The table lists the densities of states near the Fermi level of 14 crystals of two elements, calculated with LDA in GPAW. Structures come from an earlier relaxation with r2SCAN. Mean atomic masses come directly from the formulas, not from the calculations.

| crystal | structure | mean atomic mass (u) | DOS within 0.2 eV of the Fermi level (states/eV per atom) |
|---|---|---|---|
| Si3Pb2 | C2/m | 99.73 | 0.09 |
| Si7C | P3m1 | 26.08 | 0.09 |
| GeSn | Pmna | 95.67 | 0.11 |
| SiC | NiAs type | 20.05 | 0.12 |
| Ag2F | CdI2 type | 78.25 | 0.13 |
| Ge5Pb3 | Pmm2 | 123.09 | 0.20 |
| Sn5C3 | Cm | 78.70 | 0.24 |
| NbO2 | I4_1/amd | 41.63 | 0.26 |
| MoB2 | R-3m | 39.19 | 0.32 |
| AlNi | CsCl type | 42.84 | 0.40 |
| Mg5In | R32 | 39.39 | 0.42 |
| IrGe | Pnma | 132.43 | 0.54 |
| WMo3 | P2_1/m | 117.92 | 0.89 |
| NbO2 | fluorite | 41.63 | 1.15 |

Knowing the mean atomic mass of a crystal in this table says little about its density of states near the Fermi level.